## Computed values for crystals that contain selenium: band gap, bulk modulus and transverse speed of sound

Using the unnamed code with r2SCAN, the band gap, bulk modulus and transverse speed of sound were calculated for 16 crystals that contain selenium, and the results are gathered in the table.

```
crystal      structure  band gap (eV)  bulk modulus (GPa)  transverse speed of sound (km/s)
Ge3Se2S           Immm          0.000                  64                             2.996
Zr3Te2Se          Cmcm          0.000                 101                             2.853
ZnBeTeSe          P3m1          1.843                  62                             2.622
ZnCu2SiSe4         I-4          1.122                  71                             2.458
Cd3SeS2          P-3m1          0.294                  78                             2.419
InCuSeS           Pmm2          0.225                  68                             2.180
MgGa2Te3Se          P1          2.001                  31                             1.914
MgCd3Se2S2        Cmm2          1.741                  55                             1.908
GaAgSe2          I-42d          0.840                  58                             1.754
Ga2Ag2TeSe3       Fmm2          0.147                  54                             1.751
ZnCd3Te2Se2       Cmm2          0.991                  48                             1.733
CdSe          wurtzite          1.108                  51                             1.643
CdHg3SeS3         Amm2          0.000                  56                             1.454
Hg2SeS              Cm          0.000                  53                             1.326
Hg4Se3S             Cm          0.000                  51                             1.312
TlAgSe            Pnma          0.910                  45                             1.227
```

- The transverse speed of sound and the bulk modulus tend to rise together, with a higher transverse speed of sound generally accompanied by a higher bulk modulus.
- Not every crystal follows this pattern. Compare MgGa2Te3Se and CdHg3SeS3, whose transverse speed of sound values are 1.914 km/s and 1.454 km/s, respectively. Although the transverse speed of sound of MgGa2Te3Se is higher, its bulk modulus (31 GPa) is lower than that of CdHg3SeS3 (56 GPa).
- Of the crystals in the table, 3 contain gallium. Their mean bulk modulus is 48 GPa, against 62 GPa for the others.
- Of all entries, Zr3Te2Se shows the highest bulk modulus, 101 GPa, and MgGa2Te3Se the lowest, 31 GPa.